**Calculated work function and surface energy of films with (11-20) faces**

For 8 films with (11-20) faces, the work function and surface energy were calculated with r2SCAN+D3(BJ), using the unnamed code. The values are collected below.

| crystal | crystal structure | film | work function (eV) | surface energy (J/m²) |
|---|---|---|---|---|
| TiV2C2(11-20) | R-3m | 10.3 Å | 3.49 | 3.987 |
| MgMoN2(11-20) | P6_3/mmc | 5.8 Å | 3.35 | 3.791 |
| NbN(11-20) | NiAs type | 6.0 Å | 3.78 | 3.302 |
| VSi2(11-20) | P6_222 | 9.8 Å | 4.32 | 2.839 |
| ScInN2(11-20) | R-3m | 4.9 Å | 3.92 | 2.762 |
| HfP(11-20) | P6_3/mmc | 9.1 Å | 3.92 | 2.169 |
| Ag(11-20) | P6_3/mmc | 5.7 Å | 4.12 | 1.458 |
| Sr2N(11-20) | R-3m | 3.8 Å | 1.83 | 0.547 |

There is no clear connection here between the surface energy and the work function.